For 13 crystals that contain copper, we calculated the volume per atom and density with LDA, using GPAW. The results are collected in the table below. The mean atomic mass in the table is not a calculated quantity. It follows directly from the chemical formula.

\begin{tabular}{lrrrr}
\hline
crystal & structure & volume per atom (Å³) & density (g/cm³) & mean atomic mass (u) \\
\hline
CuI2 & P4/mmm & 36.0 & 4.9 & 105.8 \\
Co4CuAg3 & P-6m2 & 12.6 & 10.3 & 77.9 \\
CuSe3 & P4/mmm & 20.2 & 6.2 & 75.1 \\
Cu3Pd & Cu3Au type & 11.8 & 10.4 & 74.3 \\
Co2CuAg & Pmm2 & 11.9 & 10.1 & 72.3 \\
GaTlCu2S4 & I-42m & 19.4 & 5.7 & 66.2 \\
Al8Ni6CuPt & Pmmm & 11.9 & 7.2 & 51.7 \\
AlNiCu & half-Heusler & 13.4 & 6.2 & 49.7 \\
Sr2CuO3 & Immm & 13.8 & 5.8 & 47.8 \\
Al4CuRh & I422 & 14.6 & 5.2 & 45.7 \\
AlCu & C2/m & 13.2 & 5.7 & 45.3 \\
Al5Ni4Cu & P4/m & 11.6 & 6.2 & 43.3 \\
RbCuF3 & cubic perovskite & 12.7 & 5.4 & 41.2 \\
\hline
\end{tabular}

Cu3Pd has the highest density in the table, at 10.4 g/cm³, and CuI2 has the lowest density, at 4.9 g/cm³. The density and the volume per atom largely run against each other here: a higher density usually comes with a smaller volume per atom.

One exception is given by CuSe3 and RbCuF3: the density is higher for CuSe3 (6.2 g/cm³) than for RbCuF3 (5.4 g/cm³), while the volume per atom is larger for CuSe3 (20.2 Å³) than for RbCuF3 (12.7 Å³). Since density is the mean atomic mass divided by the volume per atom, the heavier atoms of CuSe3 (75.1 u, against 41.2 u for RbCuF3) explain why it is denser despite its larger volume per atom.